Calculated band gaps of crystals that contain oxygen

VASP calculations with revTPSS gave the band gaps of the 15 crystals that contain oxygen tabulated below. Before these calculations, each structure was relaxed with PBEsol. Mean atomic mass is derived from composition and is not a calculated result.

| crystal | band gap (eV) | mean atomic mass (u) |
|---|---|---|
| SiO2 (P3_121) | 6.038 | 20 |
| SiO2 (P3_221) | 6.036 | 20 |
| LaScO3 (P3m1) | 3.689 | 46 |
| TiO2 (Pnma) | 3.191 | 27 |
| CaHfAl2O6 (I-42m) | 3.162 | 37 |
| Ba2CuBrO2 (R-3m) | 2.296 | 75 |
| CrMoO6 (Pmc2_1) | 1.949 | 30 |
| HfSiSn2O8 (Pmmm) | 1.811 | 48 |
| BaCaSn2O6 (P4/mmm) | 1.575 | 51 |
| Y2NiSnO6 (P4/mmm) | 0.000 | 45 |
| PdPbO2 (Imma) | 0.000 | 86 |
| NaLaTaFeO6 (F-43m) | 0.000 | 49 |
| RuBiO3 (R3c) | 0.000 | 72 |
| NbWO5 (Pmc2_1) | 0.000 | 51 |
| InBiTeO (P4/nmm) | 0.000 | 117 |

Mean band gap: 4.628 eV for the 3 crystals that contain silicon, 1.322 eV for the rest. Where the mean atomic mass is higher, the band gap is mostly smaller. Ba2CuBrO2 and Y2NiSnO6 run against the tendency. Ba2CuBrO2 has the higher mean atomic mass, 75 u against 45 u, yet the larger band gap, 2.296 eV against 0.000 eV.